Table of density of states near the Fermi level and net spin moment per atom for crystals that contain cobalt

We calculated the density of states near the Fermi level and net spin moment per atom of 10 crystals that contain cobalt with RPBE. The runs were done in VASP. The table shows the results. The structures come from an earlier relaxation with PBE.

| crystal | DOS within 0.2 eV of the Fermi level (states/eV per atom) | net moment per atom (μB) |
|---|---|---|
| Co6WMo (P4/mmm) | 0.660 | 0.2 |
| CoAg (WC type) | 0.918 | 0.9 |
| Co2Rh (CdI2 type) | 1.217 | 1.4 |
| Co3N (P6_322) | 1.219 | 0.7 |
| CoCu3 (R-3m) | 0.623 | 0.4 |
| NbCo6Mo (P4/mmm) | 0.833 | 0.2 |
| Zn2CoMo (P4/mmm) | 1.006 | 0.4 |
| CoPd (P3m1) | 1.041 | 1.1 |
| LaCoO3 (R-3c) | 0.742 | 0.3 |
| Co6SiGe (P4/mmm) | 1.474 | 0.8 |

Compare Co2Rh (density of states near the Fermi level 1.217 states/eV per atom) with Co3N (density of states near the Fermi level 1.219 states/eV per atom). The density of states near the Fermi level is nearly the same. The net spin moment per atom is not: 1.4 μB against 0.7 μB. The density of states near the Fermi level and the net spin moment per atom tend to rise together. A higher density of states near the Fermi level mostly goes with a larger net spin moment per atom. Compare NbCo6Mo and CoCu3. NbCo6Mo has a higher density of states near the Fermi level, 0.833 states/eV per atom against 0.623 states/eV per atom. Yet its net spin moment per atom is smaller, 0.2 μB against 0.4 μB. Split the table into the 3 crystals that contain molybdenum and the rest. The mean net spin moment per atom is 0.3 μB for the first group and 0.8 μB for the second.